The table holds calculated formation energy and volume per atom. It covers 9 crystals of space group Cm that contain sulfur. The method is PET-OMAD-S, and the program is UPET. Mean atomic masses were not calculated by the method. They are taken from the formula.

| crystal | mean atomic mass (u) | formation energy (eV/atom) | volume per atom (Å³) |
|---|---|---|---|
| Hg2SeS | 128.05 | -0.190 | 27.02 |
| Cd2SeS | 83.96 | -0.594 | 26.40 |
| Ge5Te3S2 | 81.01 | -0.149 | 23.70 |
| Sn4Se3S5 | 72.67 | -0.398 | 24.06 |
| Zn2SeS | 60.45 | -0.739 | 20.76 |
| Mg4ZnHgSe2S4 | 54.11 | -1.049 | 23.48 |
| Mg4TeSe2S | 51.85 | -1.153 | 26.76 |
| LiGaSeS | 46.92 | -0.851 | 21.21 |
| Mg5TeSeS3 | 42.43 | -1.265 | 19.67 |

The formation energy ranges from -1.265 eV/atom for Mg5TeSeS3 to -0.149 eV/atom for Ge5Te3S2. A higher formation energy tends to go with a higher mean atomic mass. Compare Ge5Te3S2 with Hg2SeS. The formation energy of Ge5Te3S2, -0.149 eV/atom, is higher than the -0.190 eV/atom of Hg2SeS. The mean atomic mass of Ge5Te3S2, 81.01 u, is lower than the 128.05 u of Hg2SeS. This goes against the tendency. The series Zn2SeS -0.739 eV/atom, Cd2SeS -0.594 eV/atom, Hg2SeS -0.190 eV/atom replaces one element by the next one down its group. Each step raises the formation energy.